The table below covers 6 crystals that contain arsenic. Its columns give the minimum direct gap and effective hole mass. None of these values was measured. They come from MN15-L calculations in VASP 6.6.1. The structures used here come from an earlier relaxation with r2SCAN.

```json
[
  {"crystal": "In3AsP2 (I-4m2)", "minimum direct gap (eV)": 0.884, "hole mass (mₑ)": 0.16},
  {"crystal": "AlB2AsP2 (I-4m2)", "minimum direct gap (eV)": 1.128, "hole mass (mₑ)": 0.31},
  {"crystal": "Al4SbAs3 (Amm2)", "minimum direct gap (eV)": 1.189, "hole mass (mₑ)": 0.29},
  {"crystal": "AlIn2AsP2 (I-4m2)", "minimum direct gap (eV)": 1.635, "hole mass (mₑ)": 0.24},
  {"crystal": "AlGa2AsP2 (I-4m2)", "minimum direct gap (eV)": 2.051, "hole mass (mₑ)": 0.29},
  {"crystal": "Al4GaAs5 (I-4)", "minimum direct gap (eV)": 2.267, "hole mass (mₑ)": 0.29}
]
```

The minimum direct gap spans a range from 0.884 eV for In3AsP2 to 2.267 eV for Al4GaAs5. The effective hole mass and the minimum direct gap do not follow each other in any clear way in this set.